## Crystals of space group I4/mmm: computed band gaps

We look at 10 crystals of space group I4/mmm in this table. The band gaps were calculated with SCAN, using GPAW. The crystal structures were relaxed beforehand with a different method, r2SCAN. The mean atomic mass is not a calculated result. It follows from the formula.

```
crystal    band gap (eV)  mean atomic mass (u)
Ba2Bi               0.00                   161
LaC2                0.00                    54
BaBe2P2             0.42                    43
K2MgF4              7.44                    25
LaB2                0.00                    54
ScAlTl2F8           4.71                    53
Ba2Sb               0.00                   132
K2MgCl4             5.69                    35
K2MgI4              3.06                    87
CaPd2As2            0.00                    81
```

In most cases a larger band gap goes with a lower mean atomic mass. Take K2MgI4 and LaC2. The band gap of K2MgI4 is larger, 3.06 eV against 0.00 eV. But its mean atomic mass is higher, 87 u against 54 u. The mean band gap is 5.40 eV for the 3 crystals that contain magnesium. It is 0.73 eV for all the others.